We start with 10 crystals of space group Pm. Their band gaps were calculated with PBEsol+SOC in GPAW, and the table shows the results. Before these calculations, the structures had been relaxed with another method, PBEsol. The mean atomic mass, by contrast, is not a result of the calculations. It can be found from the formula.

```json
[
  {"crystal": "Ca2BrCl3", "band gap (eV)": 4.756, "mean atomic mass (u)": 44},
  {"crystal": "Ca2Br3Cl", "band gap (eV)": 4.385, "mean atomic mass (u)": 59},
  {"crystal": "Al3GaAs2P2", "band gap (eV)": 1.148, "mean atomic mass (u)": 45},
  {"crystal": "Al3InAs3P", "band gap (eV)": 1.083, "mean atomic mass (u)": 56},
  {"crystal": "Ga3InAs3P", "band gap (eV)": 0.306, "mean atomic mass (u)": 72},
  {"crystal": "Ta2Nb2Si3Ge", "band gap (eV)": 0.000, "mean atomic mass (u)": 88},
  {"crystal": "NiRu3Si4", "band gap (eV)": 0.000, "mean atomic mass (u)": 59},
  {"crystal": "Ni3PdSn4", "band gap (eV)": 0.000, "mean atomic mass (u)": 95},
  {"crystal": "NbW2MoSi6Ge2", "band gap (eV)": 0.000, "mean atomic mass (u)": 73},
  {"crystal": "Si2Ge9C5", "band gap (eV)": 0.000, "mean atomic mass (u)": 48}
]
```

Taking the mean band gap of the 4 crystals that contain silicon gives 0.000 eV, and the same mean for all the others gives 1.946 eV. If you sort the table by mean atomic mass, you will find that a higher mean atomic mass generally means a smaller band gap. Look at Ga3InAs3P and Si2Ge9C5 to see that the rule is not strict: Ga3InAs3P has a higher mean atomic mass (72 u against 48 u), but a larger band gap (0.306 eV against 0.000 eV).

It should be kept in mind that these calculations cannot show whether each crystal can be made. Some exist only on paper.